Crystals that contain selenium: transverse speed of sound, Poisson's ratio, volume per atom and shear modulus

Each row is one of 7 crystals that contain selenium. The columns give the transverse speed of sound, Poisson's ratio, volume per atom and shear modulus. These were calculated in VASP with r2SCAN.

```
crystal,transverse speed of sound (km/s),Poisson's ratio,volume per atom (Å³),shear modulus (GPa)
K4SeS (P4/mmm),2.106,0.29,35.8,9.17
Hg6Se5S (R3),1.312,0.38,29.1,13.34
InAgSe2 (I-42d),1.555,0.38,28.1,13.61
MnSe (zinc blende),1.827,0.38,26.0,14.30
Cd4Se3S (P-43m),1.728,0.37,28.0,15.86
AlGa2Cd3As3Se3 (Cm),2.333,0.30,25.5,28.52
BeSe (rock salt),3.753,0.20,14.9,69.24
```

The volume per atom is largest for K4SeS (35.8 Å³) and smallest for BeSe (14.9 Å³). Crystals with a higher shear modulus mostly have a smaller volume per atom. One exception is Cd4Se3S. It has a higher shear modulus than MnSe (15.86 GPa against 14.30 GPa), but a larger volume per atom (28.0 Å³ against 26.0 Å³).